In the table below are the density and volume per atom of 10 crystals that contain silicon. These values were not taken from elsewhere but calculated by us with PBE in Quantum ESPRESSO.

```
crystal	structure	density (g/cm³)	volume per atom (Å³)
IrRuSi2	P4/mmm	11.073	13.10
CoNiRu2Si8	R-3m	5.336	14.12
PdIrSi2	Pmc2_1	9.965	14.78
TiSiGe	Imm2	5.384	15.28
IrRuSi4	R-3m	7.275	15.43
Ti4SiGe	P-6m2	5.231	15.46
ScZr3Si4	Imm2	5.035	17.77
ScTaPd2Si2	R3m	7.604	18.01
SiGe	P2_1/m	3.809	21.95
SrMg2Si2	P-3m1	2.443	26.15
```

Of all the entries, SrMg2Si2 shows the largest volume per atom, namely 26.15 Å³, and IrRuSi2 the smallest, namely 13.10 Å³. In most cases, the crystals whose volume per atom is larger are those whose density is lower. This tendency does not hold everywhere. ScTaPd2Si2 has a larger volume per atom than CoNiRu2Si8 (18.01 Å³ against 14.12 Å³), yet its density of 7.604 g/cm³ is higher than the 5.336 g/cm³ of CoNiRu2Si8. The higher density of ScTaPd2Si2 compared with CoNiRu2Si8 comes despite its larger volume per atom. The explanation lies in the mean atomic mass, which is 82.49 u for ScTaPd2Si2 and 45.37 u for CoNiRu2Si8, and because density is mass over volume per atom, the heavier atoms outweigh the extra room they occupy. If we group together the 3 crystals that contain ruthenium, their mean volume per atom comes to 14.22 Å³, while the other crystals average 18.49 Å³.